# Calculated distance to the site's neighbours and change in volume per atom of tin-doped crystals that contain sulfur

All distance to the site's neighbours and change in volume per atom values in the following table come from SevenNet-l3i5 calculations in SevenNet. The table covers 10 tin-doped crystals that contain sulfur.

| crystal | crystal structure | defect | mean distance to neighbours (Å) | change in volume (%) |
|---|---|---|---|---|
| Ga2TeS2 | I4_1md | Sn-doped, cell of 30 atoms | 2.6194 | 1.72 |
| V2AuPdS4 | P-3m1 | Sn-doped, cell of 32 atoms | 2.5411 | 5.23 |
| Rb2Sc2Bi2S | I4/mmm | Sn-doped, cell of 35 atoms | 3.0688 | 0.14 |
| MgNi4S8 | R-3m | Sn-doped, cell of 26 atoms | 2.5394 | 6.19 |
| Cr4AlCuS8 | F-43m | Sn-doped, cell of 28 atoms | 2.5952 | 2.87 |
| LiAlS2 | P3m1 | Sn-doped, cell of 36 atoms | 2.7281 | 2.61 |
| PbS | rock salt | Sn-doped, cell of 32 atoms | 2.9654 | -0.48 |
| RuGeS | Pmn2_1 | Sn-doped, cell of 24 atoms | 2.6149 | 1.59 |
| AlCu2BS4 | I-4 | Sn-doped, cell of 32 atoms | 2.4737 | 1.91 |
| AlIn3S6 | R3 | Sn-doped, cell of 30 atoms | 2.6383 | 0.42 |

The largest change in volume per atom in the table belongs to Sn-doped MgNi4S8 (6.19 %), the smallest to Sn-doped PbS (-0.48 %). Crystals with a larger distance to the site's neighbours mostly have a smaller change in volume per atom. Among the exceptions I count Sn-doped LiAlS2 and Sn-doped RuGeS. Here the crystal with the larger distance to the site's neighbours, Sn-doped LiAlS2 (2.7281 Å against 2.6149 Å), has the larger change in volume per atom (2.61 % against 1.59 %).